The following table contains calculated values of maximum atomic spin moment and density for 9 crystals that contain tin. The calculations were carried out in the unnamed plane-wave code with PBEsol. The column of mean atomic mass was not produced by the calculations. It is simply worked out from the formula.

| crystal | max. spin moment of an atom (μB) | density (g/cm³) | mean atomic mass (u) |
|---|---|---|---|
| CuSnF6 (P-1) | 0.74 | 4.53 | 37.0 |
| CoRu2Sn (P4/mmm) | 1.91 | 11.07 | 94.9 |
| CoRu2Sn (P4_2/mmc) | 1.98 | 11.08 | 94.9 |
| Fe2NiSn (F-43m) | 2.73 | 9.22 | 72.3 |
| MnNi2Sn (Heusler) | 3.41 | 9.13 | 72.8 |
| MnRh2Sn (Heusler) | 3.72 | 10.55 | 94.9 |
| MnCu2SnS4 (I-42m) | 3.77 | 4.55 | 53.6 |
| MnSnO3 (R-3) | 4.22 | 6.16 | 44.3 |
| EuAu2Sn (Heusler) | 6.60 | 12.71 | 166.2 |

- A higher density mostly goes with a higher mean atomic mass in this table, but not in every case.
- An exception to this tendency is formed by Fe2NiSn and MnNi2Sn. The density of Fe2NiSn is higher (9.22 g/cm³ against 9.13 g/cm³), yet its mean atomic mass (72.3 u) is lower than that of MnNi2Sn (72.8 u).
- The lowest density in this set, 4.53 g/cm³, belongs to CuSnF6, and the highest density, 12.71 g/cm³, belongs to EuAu2Sn.